Calculated elastic constant C33 and Debye temperature: crystals that contain strontium

Calculated elastic constant C33 and Debye temperature of 15 crystals that contain strontium are given below. Method: MACE-MPA-0. Program: MACE 0.3.16. The column of mean atomic mass follows directly from each formula.

| crystal | structure | C33 (GPa) | mean atomic mass (u) | elastic Debye temperature (K) |
|---|---|---|---|---|
| Sr2NbSnO6 | P4/mmm | 262 | 48 | 486.97 |
| SrLi4N2 | I4_1/amd | 105 | 20 | 444.15 |
| SrCdO2 | P4/mmm | 184 | 58 | 402.42 |
| SrO2 | I4/mmm | 142 | 40 | 406.24 |
| Sr2CrMoO8 | I-4m2 | 133 | 38 | 290.48 |
| SrTiAl2O6 | P4/mmm | 352 | 29 | 722.54 |
| Ba2SrHf3O9 | P4/mmm | 310 | 69 | 474.57 |
| Sr3Ru2Br2O5 | I4/mmm | 78 | 59 | 268.67 |
| SrHfO3 | P4/mbm | 346 | 63 | 495.36 |
| SrZrCO | P3m1 | 155 | 52 | 286.79 |
| SrCdSn2O6 | R3 | 156 | 53 | 369.65 |
| SrMnSn2 | I4/mmm | 38 | 95 | 180.23 |
| SrCuO2 | P4/mmm | 167 | 46 | 463.32 |
| Ba2SrHf3O9 | P-3m1 | 279 | 69 | 474.60 |
| BaSr2Nb3O9 | P4/mmm | 317 | 49 | 490.28 |

- Elastic constant C33 ranges from 38 GPa for SrMnSn2 to 352 GPa for SrTiAl2O6.
- As a tendency, elastic constant C33 is higher in crystals whose Debye temperature is higher.
- Compare SrLi4N2 and SrZrCO: Debye temperature 444.15 K against 286.79 K, elastic constant C33 105 GPa against 155 GPa. Here the higher Debye temperature comes with an elastic constant C33 that is lower.